**Point defects in crystals that contain aluminium compared by outward shift of the neighbours, defect formation energy and maximum shift of a host atom**

Each row of the table belongs to one of 17 point defects in crystals that contain aluminium and gives outward shift of the neighbours, defect formation energy and maximum shift of a host atom, calculated with PBE in VASP 6.6.1.

```
crystal       crystal structure                                                            defect  mean outward shift of neighbours (Å)  defect formation energy (eV)  max. shift of a host atom (Å)
GaAlP2                      R3m        Al-on-P antisite (next to 1 Al and 3 Ga), cell of 28 atoms                                 0.121                           3.5                          0.187
AlGaB4N6                   P3m1                         N vacancy (site 3 of 6), cell of 47 atoms                                 0.318                           4.9                          0.323
GaAlN2                     P3m1                        Ga vacancy (site 1 of 2), cell of 31 atoms                                 0.186                           7.1                          0.217
AlGa2In3N6                   Cm         N vacancy (next to 1 Al, 2 Ga and 1 In), cell of 35 atoms                                 0.179                           2.6                          0.826
AlInAsP                     R3m                                      Al vacancy, cell of 27 atoms                                -0.108                           3.9                          0.606
Al4Ni                      R-3m                                      Ni vacancy, cell of 34 atoms                                -0.094                           0.4                          0.101
GaAl3As4                   P2/m       Al-on-As antisite (next to 5 Al and 1 Ga), cell of 32 atoms                                 0.144                           1.2                          0.324
AlGa3As2P2                  R3m                         P vacancy (site 2 of 2), cell of 31 atoms                                -0.075                           3.0                          0.286
Nb2AlC                 P6_3/mmc                                       C vacancy, cell of 31 atoms                                 0.009                           2.5                          0.019
TiAlNi6                  P4/mmm                               Ti-on-Al antisite, cell of 32 atoms                                 0.006                          -0.1                          0.012
Al4CuPt                    I422                               Al-on-Pt antisite, cell of 24 atoms                                 0.029                           2.3                          0.105
TiAl2                      Cmmm                 Ti-on-Al antisite (site 1 of 3), cell of 36 atoms                                -0.001                           0.0                          0.056
LaY3Al8                   P-4m2  La-on-Y antisite (next to 12 Al, 2 La and 2 Y), cell of 24 atoms                                 0.025                           0.1                          0.055
AlGa2Sb3                   P3m1              Sb vacancy (next to 3 Al and 1 Ga), cell of 23 atoms                                -0.136                           3.0                          0.796
Al3As2P                    Imm2               Al vacancy (next to 3 As and 1 P), cell of 29 atoms                                -0.131                           4.2                          0.210
Al3CuPt                    P3m1       Cu-on-Al antisite (next to 3 Cu and 3 Pt), cell of 30 atoms                                 0.030                           0.5                          0.082
Al2In3Sb2As3                R3m              Al vacancy (next to 3 As and 1 Sb), cell of 29 atoms                                -0.017                           3.0                          0.398
```

- Looking at the outward shift of the neighbours alone, the range runs from -0.136 Å for the Sb vacancy in AlGa2Sb3 to 0.318 Å for the N vacancy in AlGaB4N6.
- The outward shift of the neighbours does not follow the defect formation energy in any clear way across these crystals.
- On average, the outward shift of the neighbours is 0.228 Å for the 3 crystals that contain nitrogen and -0.014 Å for the others.

Neutral defects only: the energies assume that atoms are exchanged with the pure elements.